## Data set on crystals that contain oxygen, with band gap, volume per atom and Young's modulus

For 8 crystals that contain oxygen, band gap, volume per atom and Young's modulus were calculated with rVV10 in the unnamed plane-wave code and are given in the table.

| crystal | structure | band gap (eV) | volume per atom (Å³) | Young's modulus (GPa) |
|---|---|---|---|---|
| CO2 | P4_2/mnm | 6.224 | 13.96 | 11.9 |
| SnO | Pmn2_1 | 1.436 | 19.70 | 29.7 |
| NbBr3O | C2/m | 1.260 | 24.85 | 30.5 |
| ZnGe2SnO5 | P3m1 | 0.000 | 15.07 | 37.5 |
| NiH2O2 | P-3m1 | 1.183 | 7.89 | 96.6 |
| MoO3 | Pnma | 1.852 | 12.92 | 103.5 |
| Sr2TiSnO6 | P4/mmm | 1.883 | 13.12 | 241.5 |
| SnSiO4 | Cmmm | 1.632 | 10.30 | 300.5 |

In Young's modulus, the table spanned 11.9 GPa (CO2) to 300.5 GPa (SnSiO4). On the whole, a higher Young's modulus went with a smaller volume per atom in this table. NbBr3O and CO2 did not fit the tendency. NbBr3O had the higher Young's modulus, 30.5 GPa against 11.9 GPa, and still the larger volume per atom, 24.85 Å³ against 13.96 Å³. A mean Young's modulus of 152.3 GPa was found for the 4 crystals that contain tin, and of 60.6 GPa for the others.